### Gap between filled and empty levels and outward shift of the neighbours of point defects in crystals that contain scandium

This table lists the gap between filled and empty levels and outward shift of the neighbours of 10 point defects in crystals that contain scandium, calculated with PBE in the unnamed code.

| crystal | crystal structure | defect | gap between filled and empty levels (eV) | mean outward shift of neighbours (Å) |
|---|---|---|---|---|
| ScAl2InO6 | R3 | In vacancy, cell of 39 atoms | 0.0 | 0.129 |
| ScGa3C3 | P6_3/mmc | Ga vacancy (4-fold site), cell of 55 atoms | 0.0 | 0.083 |
| Sc5InN6 | P2/m | N vacancy (site 3 of 4), cell of 23 atoms | 0.0 | 0.073 |
| Sc7InN8 | C2/m | N vacancy (site 3 of 3), cell of 31 atoms | 0.0 | 0.049 |
| Sc2TaNbO8 | P2 | O vacancy (site 3 of 4), cell of 23 atoms | 0.7 | 0.022 |
| ScAl3Ga2N6 | C2/m | N vacancy (site 2 of 2), cell of 35 atoms | 0.0 | -0.015 |
| ScTaO4 | C2/c | O vacancy (4-fold site), cell of 23 atoms | 1.1 | -0.016 |
| YSc5In2N8 | R3m | Sc-on-In antisite (site 2 of 2), cell of 48 atoms | 0.6 | -0.055 |
| ScInSiGeO7 | P1 | O vacancy (site 6 of 7), cell of 32 atoms | 2.1 | -0.081 |
| ScGa3O6 | Cm | O vacancy (next to 3 Ga), cell of 29 atoms | 2.8 | -0.189 |

The gap between filled and empty levels and the outward shift of the neighbours broadly move in opposite directions: where the gap between filled and empty levels is larger, the outward shift of the neighbours is usually smaller. The O vacancy in Sc2TaNbO8 and the N vacancy in ScAl3Ga2N6 run against the tendency: with a gap between filled and empty levels of 0.7 eV against 0.0 eV, the O vacancy in Sc2TaNbO8 has the larger gap between filled and empty levels, whereas its outward shift of the neighbours, 0.022 Å against -0.015 Å, is larger. The In vacancy in ScAl2InO6 shows the largest outward shift of the neighbours in the set, 0.129 Å, while the O vacancy in ScGa3O6 shows the smallest, -0.189 Å.